# Mean nearest-neighbour distance and band gap of crystals that contain lutetium

Here we compare 15 crystals that contain lutetium. For each, the table gives the mean nearest-neighbour distance and band gap. These were calculated with LAK, using VASP.

```json
[
  {"crystal": "LuHf", "structure": "WC type", "mean nearest-neighbour distance (Å)": 3.301, "band gap (eV)": 0.00},
  {"crystal": "LuAu", "structure": "CsCl type", "mean nearest-neighbour distance (Å)": 3.069, "band gap (eV)": 0.00},
  {"crystal": "CsLuSe2", "structure": "R-3m", "mean nearest-neighbour distance (Å)": 3.057, "band gap (eV)": 2.37},
  {"crystal": "LuGa3", "structure": "Cu3Au type", "mean nearest-neighbour distance (Å)": 2.983, "band gap (eV)": 0.00},
  {"crystal": "LuIr", "structure": "CsCl type", "mean nearest-neighbour distance (Å)": 2.923, "band gap (eV)": 0.00},
  {"crystal": "LuPtSb", "structure": "half-Heusler", "mean nearest-neighbour distance (Å)": 2.845, "band gap (eV)": 0.00},
  {"crystal": "LuNiSb", "structure": "half-Heusler", "mean nearest-neighbour distance (Å)": 2.731, "band gap (eV)": 0.43},
  {"crystal": "LuRu2Si2", "structure": "I4/mmm", "mean nearest-neighbour distance (Å)": 2.529, "band gap (eV)": 0.00},
  {"crystal": "LuFe2Si2", "structure": "I4/mmm", "mean nearest-neighbour distance (Å)": 2.412, "band gap (eV)": 0.00},
  {"crystal": "LuN", "structure": "rock salt", "mean nearest-neighbour distance (Å)": 2.381, "band gap (eV)": 0.88},
  {"crystal": "Lu2ScInN4", "structure": "I-4m2", "mean nearest-neighbour distance (Å)": 2.322, "band gap (eV)": 1.30},
  {"crystal": "Lu2O3", "structure": "P6/mmm", "mean nearest-neighbour distance (Å)": 2.230, "band gap (eV)": 2.29},
  {"crystal": "Sr2LuFeO6", "structure": "Fm-3m", "mean nearest-neighbour distance (Å)": 2.092, "band gap (eV)": 0.89},
  {"crystal": "LuGaO3", "structure": "P6_3/mmc", "mean nearest-neighbour distance (Å)": 2.004, "band gap (eV)": 3.10},
  {"crystal": "LuYH6O6", "structure": "P-6", "mean nearest-neighbour distance (Å)": 1.170, "band gap (eV)": 4.17}
]
```

Compare LuAu with CsLuSe2. The mean nearest-neighbour distance is almost equal, 3.069 Å against 3.057 Å. The band gap, however, is 0.00 eV against 2.37 eV. Look at the mean nearest-neighbour distance and the band gap side by side. Where the mean nearest-neighbour distance is larger, the band gap is mostly smaller.

One exception is CsLuSe2 against LuFe2Si2. CsLuSe2 has the larger mean nearest-neighbour distance (3.057 Å against 2.412 Å). Yet its band gap is larger: 2.37 eV against 0.00 eV. The mean band gap is 2.61 eV for the 4 crystals that contain oxygen. It is 0.45 eV for the others.